## Mean nearest-neighbour distance and formation energy computed for crystals of three elements

The table lists mean nearest-neighbour distance and formation energy for 8 crystals of three elements, calculated with SevenNet-0 in SevenNet 0.13.0. The mean atomic mass is derived from the composition alone, not from the calculations.

\begin{tabular}{lrrr}
\hline
crystal & mean nearest-neighbour distance (Å) & mean atomic mass (u) & formation energy (eV/atom) \\
\hline
NaPt3C (P6/mmm) & 2.3102 & 124.0 & 0.0411 \\
TiMoN2 (P-3m1) & 2.1729 & 43.0 & -1.0385 \\
MnRuSn4 (I422) & 2.8320 & 105.1 & -0.1180 \\
CaTi2Pb2 (P4/nmm) & 2.9619 & 110.0 & 0.1175 \\
Fe2NiPt (R-3m) & 2.5503 & 91.4 & 0.0357 \\
Si7Ge4C (Cm) & 2.2483 & 41.6 & 0.1633 \\
NaLiO (Pnma) & 2.1564 & 15.3 & -1.4892 \\
Si6GeC7 (R3m) & 1.9017 & 23.2 & -0.1764 \\
\hline
\end{tabular}

Of all entries, CaTi2Pb2 reaches the largest mean nearest-neighbour distance (2.9619 Å), while Si6GeC7 has the smallest (1.9017 Å). As a rule, the entries with larger mean nearest-neighbour distances also show higher mean atomic masses. Compare MnRuSn4 with NaPt3C: mean nearest-neighbour distance 2.8320 Å and 2.3102 Å, mean atomic mass 105.1 u and 124.0 u. Here the larger mean nearest-neighbour distance comes with the lower mean atomic mass.